Crystals that contain arsenic compared by density, minimum optical phonon frequency and maximum zone-centre phonon frequency without LO shift

SevenNet 0.13.0 calculations at the SevenNet-0 level gave the density, minimum optical phonon frequency and maximum zone-centre phonon frequency without LO shift of the 10 crystals that contain arsenic listed here.

| crystal | structure | density (g/cm³) | min. optical phonon at Γ (cm⁻¹) | max. phonon at Γ, no LO shift (cm⁻¹) |
|---|---|---|---|---|
| Al4AsP3 | Cm | 2.7 | 98.3 | 398.5 |
| Al4GaAsP4 | R3m | 2.9 | 52.9 | 406.0 |
| Ga2In5As6P | R3m | 5.2 | 23.5 | 297.1 |
| GaInSbAs | R3m | 5.3 | 50.8 | 194.5 |
| In3AsPN | Imm2 | 5.5 | 39.2 | 367.2 |
| V4AsC2Cl | P-6m2 | 5.6 | -59.8 | 554.3 |
| Li2Cu4BiAsO8 | P4mm | 5.7 | 82.8 | 502.7 |
| Ga2BiAs | P-4m2 | 6.2 | 58.3 | 192.2 |
| LaErAsP | R3m | 6.7 | 71.7 | 236.6 |
| BaMnIrAs2 | I-4m2 | 8.1 | 55.2 | 207.3 |

Knowing the minimum optical phonon frequency of a crystal in this table says little about its density. The highest minimum optical phonon frequency belongs to Al4AsP3, the lowest to V4AsC2Cl.

Negative entries in the phonon table stand for imaginary frequencies and indicate that the structure is unstable in this form.